**Density of states near the Fermi level and defect formation energy for a set of point defects in crystals that contain oxygen**

Table entries give the density of states near the Fermi level and defect formation energy for 7 point defects in crystals that contain oxygen. These values come from r2SCAN calculations carried out in VASP.

```
crystal,crystal structure,defect,DOS within 0.4 eV of the Fermi level (states/eV per atom),defect formation energy (eV)
TiRuO4,P-42_1m,"Ti vacancy, cell of 23 atoms",0.578,10.5
IrO2,I4_1/amd,"Ir interstitial, cell of 31 atoms",0.424,5.7
Ba2MoO4,I4/mmm,"B interstitial, cell of 36 atoms",0.355,7.2
NbPbO3,cubic perovskite,"O vacancy, cell of 39 atoms",0.282,4.5
TaWO4,Cmmm,"O vacancy (next to 1 Ta and 2 W), cell of 23 atoms",0.266,4.6
Hf2CO,R-3m,"Hf vacancy, cell of 27 atoms",0.235,1.9
IrWO4,I4_1md,"Ir vacancy, cell of 23 atoms",0.218,-1.8
```

The defect formation energy ranges from -1.8 eV for the Ir vacancy in IrWO4 to 10.5 eV for the Ti vacancy in TiRuO4. The table shows a tendency for the density of states near the Fermi level to grow as the defect formation energy grows. The tendency does not hold for the B interstitial in Ba2MoO4 and the Ir interstitial in IrO2. Of the two, the B interstitial in Ba2MoO4 has the higher defect formation energy, at 7.2 eV compared with 5.7 eV. Its density of states near the Fermi level, however, is lower: 0.355 states/eV per atom compared with 0.424 states/eV per atom. The defects carry no charge. Their energies are for exchange of atoms with the pure elements.